## Computed longitudinal speed of sound, formation energy and Debye temperature for crystals of three elements

The table lists the longitudinal speed of sound, formation energy and Debye temperature of 14 crystals of three elements, all calculated with MACE-MPA-0 in MACE 0.3.16.

| crystal | longitudinal speed of sound (km/s) | formation energy (eV/atom) | elastic Debye temperature (K) |
|---|---|---|---|
| Rb2Pd3Te4 (Fddd) | 2.1 | -0.64 | 106.18 |
| TaAu3S4 (P-43m) | 2.2 | -0.33 | 117.93 |
| Ag2AuSn (P-6m2) | 2.8 | 0.04 | 133.36 |
| Au3Pd5Sn8 (Pm) | 3.4 | -0.39 | 179.79 |
| AlIn3Se4 (Pm-3m) | 3.2 | -0.41 | 201.95 |
| Cd2PbS3 (P-3m1) | 3.9 | -0.51 | 234.16 |
| MgCu5O6 (Cm) | 5.4 | -0.91 | 268.39 |
| ZrTaGe2 (P4/mmm) | 4.9 | -0.37 | 324.50 |
| ZrTaSi (Ima2) | 5.4 | -0.63 | 388.31 |
| Fe3Co2Cu7 (P-4m2) | 5.2 | 0.15 | 389.68 |
| BaTiO3 (R3m) | 5.4 | -3.23 | 407.89 |
| CoNi2Cu2 (R3m) | 5.5 | 0.03 | 434.13 |
| ZnCo3N (Pm-3m) | 6.4 | -0.10 | 503.22 |
| Y2Sc5N7 (C2/m) | 8.9 | -1.85 | 781.84 |

In this table, the formation energy and the longitudinal speed of sound show no clear relation. With a formation energy of -0.64 eV/atom for Rb2Pd3Te4 and -0.63 eV/atom for ZrTaSi, the two are almost alike in this respect, while their longitudinal speeds of sound of 2.1 km/s and 5.4 km/s differ clearly. Of the entries, 3 contain cobalt, and their mean formation energy is 0.03 eV/atom, compared with -0.84 eV/atom for the remaining crystals. At 0.15 eV/atom, the formation energy of Fe3Co2Cu7 is the highest in the set. That of BaTiO3, -3.23 eV/atom, is the lowest.